**Density of states near the Fermi level and distance to the site's neighbours of point defects in crystals that contain silver: calculated values**

The table lists the density of states near the Fermi level and distance to the site's neighbours of 20 point defects in crystals that contain silver, calculated with PBE in VASP.

```
crystal     crystal structure                                             defect  DOS within 0.4 eV of the Fermi level (states/eV per atom)  mean distance to neighbours (Å)
SrAg5                  P6/mmm                                              25% K                                                        0.3                           3.6018
InAg3                    C2/m                                           16.7% Pb                                                        0.3                           3.1546
LuAg                CsCl type                         Cd-doped, cell of 32 atoms                                                        0.6                           3.1325
LiInAg2               Heusler                         Lu-doped, cell of 32 atoms                                                        0.3                           3.0798
MgAg3                    Cmmm                         In-doped, cell of 32 atoms                                                        0.3                           2.9851
Ag2Au               CdI2 type                                           12.5% In                                                        0.3                           2.9612
Mg4CdAg5               P4/mmm                                           12.5% In                                                        0.3                           2.9329
Ag                        fcc                                           6.25% Fe                                                        0.5                           2.8855
HfGa2Ag                P4/mmm                                           12.5% Pt                                                        0.4                           2.8806
Al3Ag                  P4/mmm    8.33% Si, −1% biaxial strain in the (001) plane                                                        0.4                           2.8682
AgPt                  WC type                                           8.33% Ni                                                        0.6                           2.8164
AgPt3              Cu3Au type                         Zn-doped, cell of 32 atoms                                                        0.9                           2.7851
In6Ni5Ag                 Pmmm                                           16.7% Cd                                                        0.6                           2.7342
AlCu2Ag                  P2/m                                             25% Au                                                        0.3                           2.7291
Al4Ni2AgRu               R-3m                                           6.25% Si                                                        0.3                           2.7265
CdAgSb           half-Heusler                         Si-doped, cell of 24 atoms                                                        0.3                           2.7143
Ni2AgSn                  R-3m  12.5% Cu, +1.6% biaxial strain in the (111) plane                                                        0.6                           2.5709
Mg2Zn2AgAu              P-6m2                         Al-doped, cell of 36 atoms                                                        0.3                           2.5674
Ag5Pb2O6                P-31m                                             25% Al                                                        0.1                           1.9926
NiAgO2                   R-3m                                             25% Ge                                                        0.3                           1.9392
```

In this table, the distance to the site's neighbours and the density of states near the Fermi level show no clear relation. The extremes of distance to the site's neighbours are 3.6018 Å for SrAg5 with 25% K and 1.9392 Å for NiAgO2 with 25% Ge.